Calculated ionisation energy, band gap and electron affinity of films that contain indium

We calculated the ionisation energy, band gap and electron affinity of 6 films that contain indium. The method was r2SCAN+rVV10. The calculations ran in VASP 6.6.1. Before these calculations, all structures were relaxed with LDA.

```
crystal       crystal structure                    film  ionisation energy (eV)  band gap (eV)  electron affinity (eV)
InBP2(11-20)                R3m                   7.2 Å                     5.2          0.731                    4.44
In2SbP(110)                   –   9 Å, P at the surface                     5.1          0.790                    4.27
In2SbAs(110)                  –  9 Å, As at the surface                     4.9          0.932                    4.02
InSb(110)                     –  9 Å, Sb at the surface                     4.8          0.935                    3.84
InAs(110)           zinc blende                  10.7 Å                     5.1          1.028                    4.07
InTlSe2(101)             I4/mcm                   7.6 Å                     5.0          1.473                    3.55
```

The band gap ranges from 0.731 eV for InBP2(11-20) to 1.473 eV for InTlSe2(101). The band gap and the electron affinity tend to move in opposite directions. There may be exceptions. Not every pair follows the trend. For InAs(110), the band gap is 1.028 eV and the electron affinity is 4.07 eV. For In2SbAs(110), they are 0.932 eV and 4.02 eV. So InAs(110) has the larger band gap but the larger electron affinity.